### Electron affinity and minimum direct gap for a set of films that contain caesium

For 9 films that contain caesium, the electron affinity and minimum direct gap were calculated with PBE0@PBE, using GPAW. The values are given in the table below. All calculations were performed on structures previously relaxed with PBEsol.

| crystal | crystal structure | film | electron affinity (eV) | minimum direct gap (eV) |
|---|---|---|---|---|
| CsCSN(100) | Pnma | 11.9 Å | 0.74 | 5.965 |
| CsI(110) | CsCl type | 15.9 Å | 0.86 | 5.170 |
| Cs3I2Br(100) | Cmmm | 15.7 Å | 0.82 | 5.048 |
| CsGaSe3(010) | P2_1/c | 6.4 Å | 1.58 | 3.854 |
| Cs2S3(100) | Cmc2_1 | 7.6 Å | 1.74 | 3.561 |
| CsI3(010) | Pnma | 6.8 Å | 3.28 | 3.558 |
| CsBSe3(001) | P2_1/c | 8.9 Å | 2.15 | 3.482 |
| CsReN2F2(001) | C2/c | 12.2 Å | 2.89 | 3.204 |
| Cs2PtBr6(110) | Fm-3m | 11.3 Å | 4.45 | 3.127 |

- In this set, the electron affinity is largest for Cs2PtBr6(110) and smallest for CsCSN(100), with values of 4.45 eV and 0.74 eV.
- Crystals with a larger minimum direct gap mostly have a smaller electron affinity.
- This does not hold for CsI(110) and Cs3I2Br(100). The minimum direct gap of CsI(110) is larger (5.170 eV against 5.048 eV), but its electron affinity is larger (0.86 eV against 0.82 eV).
- Cs2S3(100) (minimum direct gap 3.561 eV, electron affinity 1.74 eV) and CsI3(010) (minimum direct gap 3.558 eV, electron affinity 3.28 eV) agree closely in the first property but not in the second.